This table gives the minimum direct gaps of 9 crystals of space group P4/mmm that contain oxygen. The figures were calculated, using SCAN within VASP 6.6.1. Note for reference: the atomic positions and cells were relaxed with LDA before these calculations were run. The mean atomic mass is simply read off from the formula of each crystal, not obtained from the calculations. Whether all of these crystals can be made is not something these calculations reveal, and some exist only on paper.

| crystal | minimum direct gap (eV) | mean atomic mass (u) |
|---|---|---|
| Ba2HfTiO6 | 2.401 | 59.7 |
| Sr2NbAlO6 | 1.418 | 39.1 |
| Ba2ZrTiO6 | 2.477 | 51.0 |
| TaAlPb2O6 | 1.785 | 71.8 |
| HfPbSO2 | 1.596 | 89.9 |
| Sr2LuNbO6 | 0.648 | 53.9 |
| KLaTi2O6 | 2.575 | 37.0 |
| KLaHf2O6 | 4.199 | 63.1 |
| ScTaPb2O6 | 2.396 | 73.6 |

Sorting the crystals by minimum direct gap does not bring any clear order to the mean atomic mass. Of the crystals listed, KLaHf2O6 has the largest minimum direct gap (4.199 eV) and Sr2LuNbO6 the smallest (0.648 eV). If we separate out the 3 crystals that contain hafnium, their mean minimum direct gap comes to 2.732 eV, compared with 1.883 eV for the rest.